**A table of minimum direct gaps for crystals that contain arsenic**

For 10 crystals that contain arsenic, minimum direct gaps were calculated with r2SCAN, using GPAW 26.7.0. The table gives the results. Keep in mind where the structures come from. They were relaxed earlier with PBEsol. The mean atomic mass is not a calculated result. It follows directly from the formula.

```
crystal            mean atomic mass (u)  minimum direct gap (eV)
SrCd2As2 (P-3m1)                     92                     0.75
AlIn2SbAs2 (Imm2)                    88                     0.45
CsY2AsC (P4mm)                       80                     0.66
BaNaAs (P-6m2)                       78                     0.46
Al2GaSb2As (Cm)                      74                     0.75
BaLiAs (P-6m2)                       73                     0.93
Ga3In2As3P2 (Cm)                     73                     0.95
AlGa3SbAs2P (Pm)                     67                     0.89
AlGa3As2P2 (P3m1)                    56                     1.35
Al4Ga2As5P (Cm)                      54                     1.50
```

In this set, Al4Ga2As5P has the largest minimum direct gap: 1.50 eV. AlIn2SbAs2 lies at the other end, with 0.45 eV. Now compare minimum direct gap and mean atomic mass. Crystals with a larger minimum direct gap mostly have a lower mean atomic mass. This is a tendency, not a strict rule.

Here is a case that breaks the rule. SrCd2As2 has a minimum direct gap of 0.75 eV, BaNaAs one of 0.46 eV. So the minimum direct gap is larger for SrCd2As2. Its mean atomic mass is 92 u, though, and that is higher than 78 u for BaNaAs. In this table, 4 crystals contain phosphorus. Their mean minimum direct gap is 1.17 eV. The remaining crystals average 0.67 eV.